### Crystals that contain platinum and their calculated formation energy and mean nearest-neighbour distance

Listed below are the formation energy and mean nearest-neighbour distance of 11 crystals that contain platinum. The values were calculated with GPAW 26.7.0 at the PBEsol level. The mean atomic mass is not a calculated result but follows directly from the chemical formula.

| crystal | structure | mean atomic mass (u) | formation energy (eV/atom) | mean nearest-neighbour distance (Å) |
|---|---|---|---|---|
| Pt2Se3S | Cm | 109.9 | -0.40 | 2.4580 |
| MnFeNi5Pt | P4/mmm | 74.9 | -0.11 | 2.5059 |
| Pt4Si3Ge | Pmn2_1 | 117.2 | -0.66 | 2.4283 |
| PdPtAs4 | P-1 | 100.2 | -0.30 | 2.4246 |
| Cu5Pt3 | R-3m | 112.9 | -0.12 | 2.6177 |
| Li2CdPt | F-43m | 80.3 | -0.42 | 2.7242 |
| Pd2Pt2SiGe3 | Pm | 106.1 | -0.55 | 2.4644 |
| LuGa2Pt | P4/mmm | 127.4 | -0.70 | 2.8593 |
| ScPt3B | Pm-3m | 128.2 | -0.62 | 2.2779 |
| Pd6Pt2SiGe7 | Cm | 97.8 | -0.54 | 2.4732 |
| Ba2CdPtC6 | Fm-3m | 65.4 | 2.03 | 2.2618 |

A higher formation energy is generally accompanied by a lower mean atomic mass, although the trend is not strict. This tendency is not followed by Cu5Pt3 and Pd6Pt2SiGe7. Although the formation energy of Cu5Pt3 is higher (-0.12 eV/atom against -0.54 eV/atom), its mean atomic mass of 112.9 u is higher than the 97.8 u of Pd6Pt2SiGe7. A further exception was found for PdPtAs4 and Li2CdPt. The higher formation energy was obtained for PdPtAs4 (-0.30 eV/atom against -0.42 eV/atom), yet its mean atomic mass (100.2 u) is higher than that of Li2CdPt (80.3 u). With 2.03 eV/atom, the formation energy of Ba2CdPtC6 is the highest in the set. The lowest formation energy, -0.70 eV/atom, is calculated for LuGa2Pt.

It is not shown by such calculations that all of these crystals can be produced, and several are known only from theory.